Computed mean nearest-neighbour distance and formation energy of crystals of space group R32

The table lists the mean nearest-neighbour distance and formation energy of 9 crystals of space group R32, calculated with MACE-MPA-0 in MACE. Values of the mean atomic mass were taken from the formula of each crystal rather than from the calculations.

| crystal | mean nearest-neighbour distance (Å) | formation energy (eV/atom) | mean atomic mass (u) |
|---|---|---|---|
| Cu2Pt | 2.64 | -0.1119 | 107.4 |
| TaW2N3 | 2.18 | -0.5272 | 98.4 |
| ZrHf2S3 | 2.61 | -1.4907 | 90.7 |
| BaLaSn2O6 | 2.22 | -2.4008 | 61.0 |
| BaHfTi2O6 | 2.06 | -2.9908 | 50.8 |
| SrZr3O6 | 2.13 | -3.0787 | 45.7 |
| GdYAl2O6 | 1.98 | -3.4274 | 39.6 |
| Mg5In | 3.18 | -0.0400 | 39.4 |
| ScAlO3 | 1.97 | -3.3457 | 24.0 |

Of the crystals listed, Mg5In had the largest mean nearest-neighbour distance (3.18 Å) and ScAlO3 the smallest (1.97 Å). In general, a higher formation energy went together with a larger mean nearest-neighbour distance, although not in every case. Against this tendency, the formation energy of TaW2N3 (-0.5272 eV/atom) exceeded that of ZrHf2S3 (-1.4907 eV/atom), while the mean nearest-neighbour distance of TaW2N3, at 2.18 Å, was smaller than that of ZrHf2S3, at 2.61 Å.